Band gap and effective hole mass across crystals of space group Cmcm

The table below lists the band gap and effective hole mass of 9 crystals of space group Cmcm, calculated with r2SCAN in GPAW 26.7.0.

```
crystal   band gap (eV)  hole mass (mₑ)
CrAsO4              1.5            2.13
K2CuSb              1.3            1.39
CsAgO               1.6            0.71
CsAuSe              2.1            0.86
InBr                1.2            0.31
CsYHgSe3            1.9            0.50
TlCu2Br3            2.1            1.34
RbAuSe              2.1            0.85
KAuSe               2.2            0.82
```

The band gap does not follow the effective hole mass in any clear way here. The effective hole mass ranges from 0.31 mₑ for InBr up to 2.13 mₑ for CrAsO4. In the series KAuSe 0.82 mₑ, RbAuSe 0.85 mₑ, CsAuSe 0.86 mₑ, only one element changes, moving down its group, and the effective hole mass goes up at every step.